Calculated density, mean nearest-neighbour distance and formation energy of crystals of space group I4/mmm

For 11 crystals of space group I4/mmm, we calculated the density, mean nearest-neighbour distance and formation energy using PBEsol as implemented in VASP, and the results are collected here. The mean atomic mass is set by the formula, not by the calculations.

```
crystal      mean atomic mass (u)  density (g/cm³)  mean nearest-neighbour distance (Å)  formation energy (eV/atom)
ZrTa7C8                     90.87             13.5                               2.2173                     -0.7045
CaLaBi                     129.32              6.6                               3.3023                     -0.7783
Ge2BC2                      36.02              5.0                               1.6568                      0.9086
CdHg2SnTeS3                107.01              7.8                               2.7613                     -0.2321
HfAl2CN2                    45.41              7.5                               1.9922                     -1.0599
ZrNb2                       92.35              8.1                               2.8351                      0.0386
NiPd2Si6                    48.89              5.5                               2.4145                     -0.3353
Li4CuF5                     18.63              3.4                               1.9837                     -2.4848
Sr3V2O7                     39.73              5.4                               2.0730                     -2.9010
CaNi2Si2                    42.73              4.8                               2.4375                     -0.6947
Ag2Sb2Te3Se                115.13              7.4                               2.9352                     -0.0497
```

The mean atomic mass and the mean nearest-neighbour distance broadly rise together: where the mean atomic mass is higher, the mean nearest-neighbour distance is mostly larger. Compare ZrTa7C8 and CaNi2Si2: the mean atomic mass is higher for ZrTa7C8 (90.87 u against 42.73 u), while the mean nearest-neighbour distance of ZrTa7C8 is smaller (2.2173 Å against 2.4375 Å). The mean nearest-neighbour distance is largest for CaLaBi (3.3023 Å) and smallest for Ge2BC2 (1.6568 Å).